# Record of formation energy and density of states near the Fermi level for crystals that contain palladium

Runs in VASP 6.6.1 with r2SCAN gave the formation energy and density of states near the Fermi level of the 15 crystals that contain palladium listed in the table. The column for mean atomic mass came from the chemical formula alone, not from any calculation.

| crystal | formation energy (eV/atom) | DOS within 0.2 eV of the Fermi level (states/eV per atom) | mean atomic mass (u) |
|---|---|---|---|
| AuPd2Te6 (P-31m) | -0.2468 | 0.5 | 130.6 |
| PdWGe (P4/nmm) | 0.0624 | 0.6 | 121.0 |
| CuAuPdSn2 (P3m1) | -0.1607 | 0.3 | 120.9 |
| PdSb (zinc blende) | -0.0437 | 0.7 | 114.1 |
| Pd7Sb (Fm-3m) | -0.2361 | 1.2 | 108.3 |
| Pd8Mo (I4/mmm) | -0.1007 | 0.8 | 105.3 |
| NaPd4Sb2 (R-3m) | -0.4274 | 0.5 | 98.9 |
| In3Ni2Pd (Cmmm) | -0.3203 | 0.5 | 94.7 |
| MgPd3 (I4/mmm) | -0.4805 | 0.8 | 85.9 |
| CoPd (NiAs type) | 0.0874 | 1.0 | 82.7 |
| NiPdGe (Amm2) | -0.3756 | 0.3 | 79.2 |
| Zn2AlPd (F-43m) | -0.3491 | 0.2 | 66.0 |
| FeNi6Pd (P4/mmm) | -0.0432 | 0.9 | 64.3 |
| LiGa2Pd (Heusler) | -0.5271 | 0.2 | 63.2 |
| CaPdH3 (cubic perovskite) | -0.5778 | 0.1 | 29.9 |

The highest density of states near the Fermi level in the table was found for Pd7Sb, at 1.2 states/eV per atom. The lowest density of states near the Fermi level was that of CaPdH3, at 0.1 states/eV per atom. The table showed a tendency for the density of states near the Fermi level to be higher in crystals whose formation energy was higher. CuAuPdSn2 and MgPd3 were one exception. Although CuAuPdSn2 had the higher formation energy (-0.1607 eV/atom, against -0.4805 eV/atom for MgPd3), its density of states near the Fermi level of 0.3 states/eV per atom was lower than the 0.8 states/eV per atom of MgPd3. Averaged over the 3 crystals that contain antimony, the density of states near the Fermi level was 0.8 states/eV per atom, against 0.5 states/eV per atom for the rest.